### Calculated Poisson's ratio, bulk modulus, estimated Vickers hardness and mean nearest-neighbour distance for elemental crystals

For 6 elemental crystals we calculated the Poisson's ratio, bulk modulus, estimated Vickers hardness and mean nearest-neighbour distance with GFN1-xTB in tblite 0.8.0, and the table collects those values.

| crystal | structure | Poisson's ratio | bulk modulus (GPa) | estimated Vickers hardness (GPa) | mean nearest-neighbour distance (Å) |
|---|---|---|---|---|---|
| Ge | Ia-3 | 0.2733 | 63.04 | 5.1 | 2.4337 |
| C | I4/mmm | 0.1624 | 493.14 | 64.9 | 1.5198 |
| C | diamond | 0.1367 | 530.11 | 76.8 | 1.5348 |
| Ge | Cmcm | 0.3154 | 61.11 | 3.9 | 2.4861 |
| Ge | P4_32_12 | 0.2332 | 59.06 | 5.8 | 2.5060 |
| Ge | R-3 | 0.2611 | 59.79 | 5.1 | 2.4606 |

There's a tendency here in the other direction. Where the estimated Vickers hardness is higher, the Poisson's ratio is usually lower. The Poisson's ratio spans from 0.1367 for C (diamond) up to 0.3154 for Ge (Cmcm).